Crystals that contain tantalum: minimum optical phonon frequency and transverse speed of sound

Here we collect 15 crystals that contain tantalum together with their minimum optical phonon frequency and transverse speed of sound. Every value was calculated with PBEsol, using VASP.

```
crystal,structure,min. optical phonon at Γ (cm⁻¹),transverse speed of sound (km/s)
TiTa2,Cmcm,44.17,1.5
TaAlCo2,P4/mmm,143.46,3.0
YTaO4,P2/c,119.70,3.1
TaAlCoIr,P4mm,122.09,2.9
ZrTaAl2,P4/mmm,103.27,2.9
TaNbRuW,F-43m,149.24,2.9
KTaO3,R-3,94.87,2.4
TaVC2,P4/mmm,203.79,4.6
NaLiTa2O6,Fm-3m,-201.46,4.1
Li2TaAsO6,R-3,85.29,4.3
TaNb,Cmmm,116.90,2.0
TaW3,Fm-3m,177.30,2.6
TaAs2,C2/m,123.99,3.2
TaCoIrRu,Pmmm,124.69,3.2
ScZrTaV,Pmm2,100.82,2.2
```

Of all the crystals in the table, TaVC2 has the highest minimum optical phonon frequency, 203.79 cm⁻¹, and NaLiTa2O6 the lowest, -201.46 cm⁻¹. If we sort the crystals by minimum optical phonon frequency, their transverse speed of sound follows no clear pattern. The 4 crystals that contain oxygen have a mean minimum optical phonon frequency of 24.60 cm⁻¹, the others one of 128.16 cm⁻¹.

The table lists the phonon frequencies of the structure. Any frequency shown with a minus sign is in fact imaginary, and its presence means that this form of the structure is not stable.